Calculated volume per atom and minimum optical phonon frequency of crystals of the Cu3Au type

The table below lists the volume per atom and minimum optical phonon frequency of 14 crystals of the Cu3Au type, all calculated with PET-OMat-S in UPET.

<table>
<tr><th>crystal</th><th>volume per atom (Å³)</th><th>min. optical phonon at Γ (cm⁻¹)</th></tr>
<tr><td>ZrIr3</td><td>15.73</td><td>131.1</td></tr>
<tr><td>Hf3Ag</td><td>20.91</td><td>83.5</td></tr>
<tr><td>MnBe3</td><td>8.61</td><td>448.5</td></tr>
<tr><td>FeNi3</td><td>11.01</td><td>202.1</td></tr>
<tr><td>Pt3Rh</td><td>15.21</td><td>117.5</td></tr>
<tr><td>AlFe3</td><td>12.16</td><td>221.2</td></tr>
<tr><td>TiZn3</td><td>15.05</td><td>140.8</td></tr>
<tr><td>NbIr3</td><td>15.16</td><td>128.5</td></tr>
<tr><td>Ni3Ge</td><td>11.36</td><td>165.2</td></tr>
<tr><td>AgRu3</td><td>14.63</td><td>62.6</td></tr>
<tr><td>Ag3Sb</td><td>19.72</td><td>78.6</td></tr>
<tr><td>VPt3</td><td>15.02</td><td>104.6</td></tr>
<tr><td>VRu3</td><td>13.72</td><td>129.7</td></tr>
<tr><td>TaPt3</td><td>15.94</td><td>94.4</td></tr>
</table>

Crystals with a higher minimum optical phonon frequency tend, on the whole, to have a smaller volume per atom. This does not hold for every pair. Although the minimum optical phonon frequency of ZrIr3 (131.1 cm⁻¹) is higher than that of AgRu3 (62.6 cm⁻¹), the volume per atom of ZrIr3 is larger: 15.73 Å³ against 14.63 Å³.